The following table summarises work function and density of states near the Fermi level for 18 films with (010) faces. The values were computed in SIESTA at the RPBE level. All calculations were performed on structures relaxed with PBEsol.

| crystal | crystal structure | film | work function (eV) | DOS within 0.2 eV of the Fermi level (states/eV per atom) |
|---|---|---|---|---|
| Ti3SeS2(010) | Cm | 8.2 Å | 3.242 | 0.795 |
| TiNbGe2(010) | Cmmm | 9.4 Å | 3.361 | 0.667 |
| HfTiSi2(010) | Pmc2_1 | 15.3 Å | 3.526 | 0.603 |
| W2C(010) | Pbcn | 12.1 Å | 3.779 | 0.531 |
| GaNi2Bi(010) | Pmc2_1 | 12.0 Å | 3.860 | 0.433 |
| TiAl2(010) | Cmmm | 12.1 Å | 3.876 | 0.460 |
| TiNbO4(010) | Cmmm | 6.8 Å | 3.886 | 0.678 |
| WMoSi3Ge(010) | Amm2 | 9.1 Å | 4.042 | 0.456 |
| W3Mo2(010) | Fmmm | 4.4 Å | 4.134 | 1.039 |
| CuAg2Sn(010) | P2_1/m | 9.1 Å | 4.161 | 0.261 |
| ZrP2(010) | Pnma | 3.5 Å | 4.163 | 0.321 |
| Cu3AuSn4(010) | C2/m | 8.4 Å | 4.227 | 0.433 |
| ZrHfCo4Si4(010) | C2/m | 3.7 Å | 4.295 | 0.919 |
| FeNiB2(010) | Amm2 | 4.3 Å | 4.320 | 0.719 |
| Ni2AsP(010) | C2/m | 8.7 Å | 4.466 | 0.461 |
| FeCo(010) | Cmmm | 8.0 Å | 4.530 | 0.821 |
| SiC(010) | Cm | 7.2 Å | 4.598 | 0.219 |
| CoNiSi2(010) | Pmn2_1 | 15.5 Å | 4.639 | 0.556 |

Within this set, the density of states near the Fermi level cannot be inferred from the work function, as no clear relation between them is seen. The 3 crystals that contain cobalt have a mean density of states near the Fermi level of 0.765 states/eV per atom, the others one of 0.538 states/eV per atom.